### A comparison of crystals that contain arsenic by formation energy and mean nearest-neighbour distance

For this report I calculated the formation energy and mean nearest-neighbour distance of 16 crystals that contain arsenic with r2SCAN+rVV10, using the unnamed plane-wave code, and the results are collected in the table.

\begin{tabular}{lrr}
\hline
crystal & formation energy (eV/atom) & mean nearest-neighbour distance (Å) \\
\hline
ZnSnAsP (Cc) & -0.2547 & 2.4261 \\
MgSiAs2 (I-42d) & -0.4092 & 2.4178 \\
SiPbAs2 (R3m) & 0.0507 & 2.4431 \\
ZnInAsTe (R3m) & -0.4352 & 2.5294 \\
Ga2InAsP2 (Cc) & -0.4263 & 2.4052 \\
AlGa6InSb6As2 (Imm2) & -0.2097 & 2.5834 \\
Al3SbAsP (Imm2) & -0.4752 & 2.4645 \\
Ga6AsN5 (R32) & -0.1113 & 1.8949 \\
V3Ga3As8 (P-6) & 0.0251 & 2.3966 \\
AlGa2As2P (Pm) & -0.5170 & 2.3952 \\
Al3As2P (P3m1) & -0.6430 & 2.4085 \\
In4SbAsP2 (I-42m) & -0.2875 & 2.6117 \\
In2Sb3As4N3 (P3m1) & 0.4158 & 2.2645 \\
In3AsP2 (Cc) & -0.3542 & 2.5613 \\
AlGa2SbAs2 (Pm) & -0.3748 & 2.4772 \\
Al2In4As5P (P3m1) & -0.4174 & 2.5167 \\
\hline
\end{tabular}

The formation energy ranges from -0.6430 eV/atom for Al3As2P to 0.4158 eV/atom for In2Sb3As4N3. I could not find any clear relation between the mean nearest-neighbour distance and the formation energy in this table. If I only take the 8 crystals that contain phosphorus, the mean formation energy is -0.4219 eV/atom. The other crystals give a mean of -0.1311 eV/atom. Although the mean nearest-neighbour distance of Ga2InAsP2 (2.4052 Å) hardly differs from that of V3Ga3As8 (2.3966 Å), the formation energy is -0.4263 eV/atom in one case and 0.0251 eV/atom in the other.